# The Young's modulus and elastic constant C12 of crystals of space group I4/mmm from calculation

This table holds calculated Young's modulus and elastic constant C12 for 11 crystals of space group I4/mmm. The calculations used HSE06 and were run in the unnamed code.

| crystal | Young's modulus (GPa) | C12 (GPa) |
|---|---|---|
| Ti3VC4 | 538 | 139 |
| Hf3C2N | 502 | 133 |
| WSi2 | 497 | 125 |
| Pt3Re | 405 | 267 |
| TiCo2Si2 | 279 | 142 |
| V2Ga | 259 | 148 |
| HfTaGe | 206 | 175 |
| NbAl5Pt2 | 181 | 76 |
| TaNbGe | 168 | 192 |
| Ti2N2O | 145 | 190 |
| AlCu2 | 119 | 134 |

The highest elastic constant C12 in the table belongs to Pt3Re (267 GPa), the lowest to NbAl5Pt2 (76 GPa). Across the table, the elastic constant C12 and the Young's modulus vary without a clear pattern between them. A pair with almost equal elastic constant C12 is Hf3C2N and AlCu2, at 133 GPa and 134 GPa. Their Young's modulus differs clearly, at 502 GPa and 119 GPa.